Calculated band gap and mean nearest-neighbour distance for crystals of space group R-3m

This table collects 13 crystals of space group R-3m. Their band gap and mean nearest-neighbour distance were calculated with Quantum ESPRESSO at the LDA level.

| crystal | band gap (eV) | mean nearest-neighbour distance (Å) |
|---|---|---|
| Na3AgO2 | 1.4 | 2.0552 |
| Ba2SO | 1.8 | 2.8652 |
| HfTaC2 | 0.0 | 2.2310 |
| Sc2ZrB6 | 0.0 | 2.0273 |
| YAlN2 | 0.5 | 2.1849 |
| C | 0.0 | 1.4106 |
| SiPb3S8 | 0.0 | 2.4556 |
| Ba2CuBrO2 | 2.2 | 2.2904 |
| Sc5P2N3 | 0.0 | 2.3018 |
| RbScO2 | 3.2 | 2.2897 |
| YGaN2 | 1.4 | 2.2302 |
| Mg | 0.0 | 3.1246 |
| Y2Sc3N5 | 0.0 | 2.2764 |

If you compare mean nearest-neighbour distance with band gap row by row, no consistent trend shows up. Ba2CuBrO2 and Y2Sc3N5 have nearly the same mean nearest-neighbour distance (2.2904 Å and 2.2764 Å), but their band gaps clearly differ: 2.2 eV against 0.0 eV.

Measured band gaps are usually larger than those calculated with LDA.